Crystals of space group P4mm: lattice parameter a, elastic constant C13, shear modulus and density

Here we have 9 crystals of space group P4mm, and for each one the table lists the lattice parameter a, elastic constant C13, shear modulus and density, which we calculated with SevenNet-0+D3(BJ) in SevenNet.

| crystal | a (Å) | C13 (GPa) | shear modulus (GPa) | density (g/cm³) |
|---|---|---|---|---|
| MgSn5O6 | 3.8425 | 3 | 11.8 | 5.651 |
| CaZrI2O2 | 3.7940 | 12 | 23.8 | 5.330 |
| MgPbO2 | 3.9689 | 13 | 17.2 | 6.447 |
| LaBiI2O2 | 4.0691 | 15 | 17.8 | 6.965 |
| BaZrI2O2 | 3.8866 | 15 | 19.5 | 5.932 |
| SrZrI2O2 | 3.8452 | 17 | 23.2 | 5.683 |
| ZrPbI2O2 | 3.8251 | 20 | 21.5 | 7.068 |
| BaTaNO2 | 4.0911 | 96 | 92.6 | 8.574 |
| SrTaNO2 | 4.0158 | 96 | 94.7 | 7.818 |

Here's a series where only one element changes, moving down its group: CaZrI2O2 12 GPa, SrZrI2O2 17 GPa, BaZrI2O2 15 GPa. The elastic constant C13 goes up at some steps and down at others. There's a tendency here. Where the elastic constant C13 is higher, the density is usually higher as well. If you compare SrZrI2O2 with MgPbO2, it goes against the trend. SrZrI2O2 has the higher elastic constant C13 (17 GPa against 13 GPa), and still its density (5.683 g/cm³) is lower than that of MgPbO2 (6.447 g/cm³). Take the 5 crystals that contain iodine. Their mean elastic constant C13 is 16 GPa. For the remaining crystals it's 52 GPa.

These calculations do not settle whether the crystals can be made. Some of them have only ever existed on paper.